# Table of lattice parameter a, maximum zone-centre phonon frequency without LO shift and minimum optical phonon frequency for crystals of space group P3m1 that contain tellurium

All values in the following table come from LDA calculations in CP2K and give the lattice parameter a, maximum zone-centre phonon frequency without LO shift and minimum optical phonon frequency of 13 crystals of space group P3m1 that contain tellurium.

| crystal | a (Å) | max. phonon at Γ, no LO shift (cm⁻¹) | min. optical phonon at Γ (cm⁻¹) |
|---|---|---|---|
| AlGe2SbTe5 | 4.1277 | 274.24 | 12.5 |
| Hg4TeSeS2 | 4.2700 | 265.00 | 12.6 |
| Ga4TeSe2S | 3.7702 | 317.48 | 13.7 |
| Ga3InTe4 | 4.0884 | 285.13 | 17.1 |
| ZnPbTe2 | 4.2884 | 197.15 | 18.2 |
| GaInTeSe | 4.0157 | 259.03 | 18.2 |
| Mo2Te3Se | 3.4517 | 317.58 | 26.3 |
| Mo2TeSe3 | 3.3264 | 347.61 | 27.0 |
| Cd3TeSe2 | 4.3681 | 197.22 | 27.0 |
| Mo2TeSe2S | 3.2908 | 425.50 | 28.2 |
| TiSnTeS3 | 3.5739 | 356.75 | 28.2 |
| ZnHgTeS | 4.1193 | 302.18 | 30.1 |
| B2TeC | 3.0996 | 929.88 | 126.2 |

Sorting the table by maximum zone-centre phonon frequency without LO shift shows the lattice parameter a mostly falling, so crystals with a higher maximum zone-centre phonon frequency without LO shift usually have a smaller lattice parameter a. The tendency does not hold for AlGe2SbTe5 and GaInTeSe. Although the maximum zone-centre phonon frequency without LO shift of AlGe2SbTe5 is higher (274.24 cm⁻¹ against 259.03 cm⁻¹), its lattice parameter a is larger than that of GaInTeSe (4.1277 Å against 4.0157 Å). Not every crystal here is necessarily one that can be made. Calculations of this kind do not settle that question, and some entries exist only on paper.